**Results for crystals that contain oxygen: band gap, effective electron mass and density**

Calculations with r2SCAN in GPAW give the band gap, effective electron mass and density of 6 crystals that contain oxygen. The table collects the results. The mean atomic mass is not a result of the calculations. It follows directly from the formula.

```
crystal    structure  band gap (eV)  mean atomic mass (u)  electron mass (mₑ)  density (g/cm³)
ScNbO4          P2/c            4.1                  33.6                1.74              4.8
SrPt2PbO6      P-6m2            1.3                  78.1                0.75              9.2
Ta2O5           Pbam            3.5                  63.1                0.73              6.1
SrCaHf2O6       Imm2            4.7                  58.1                0.68              7.2
SiCO4           P2_1            7.4                  17.3                0.55              2.7
Sr3ZnO4         Cmmm            2.5                  49.0                0.33              5.2
```

Crystals with a larger band gap tend to have a lower mean atomic mass. The rule is not strict. Not every pair follows this. Ta2O5 has a band gap of 3.5 eV, and Sr3ZnO4 one of 2.5 eV. The mean atomic mass of Ta2O5 is higher, however, at 63.1 u compared with 49.0 u.